We calculated elastic constant C11, bulk modulus and Debye temperature for 9 crystals that contain scandium. The method was PBEsol, and the program was Quantum ESPRESSO.

| crystal | structure | C11 (GPa) | bulk modulus (GPa) | elastic Debye temperature (K) |
|---|---|---|---|---|
| YScN2 | I4_1/amd | 369.2 | 187.6 | 719 |
| Sc3Al3Ga2Ni | P-62m | 196.5 | 104.4 | 536 |
| YScN2 | P3m1 | 193.8 | 141.0 | 457 |
| ScInN2 | I-42d | 172.3 | 141.5 | 395 |
| ScV2BrN2 | P-6m2 | 288.5 | 163.9 | 506 |
| ScInS2 | R3m | 92.9 | 53.0 | 312 |
| ScOs2 | P6_3/mmc | 354.9 | 253.6 | 290 |
| ScAl2InN4 | R-3m | 443.6 | 223.5 | 788 |
| Sc3InN4 | P4/mmm | 406.1 | 199.0 | 730 |

Of all entries, ScOs2 has the highest bulk modulus (253.6 GPa). ScInS2 has the lowest (53.0 GPa). The elastic constant C11 and the bulk modulus tend to rise together.

The tendency does not hold for Sc3Al3Ga2Ni and ScInN2. Sc3Al3Ga2Ni has a higher elastic constant C11 (196.5 GPa vs. 172.3 GPa). Its bulk modulus is nonetheless lower (104.4 GPa vs. 141.5 GPa). Sc3InN4 likewise runs against the tendency when compared with ScOs2. The elastic constant C11 of Sc3InN4 is 406.1 GPa, which is higher than the 354.9 GPa of ScOs2. Its bulk modulus, however, is 199.0 GPa and thus lower than 253.6 GPa.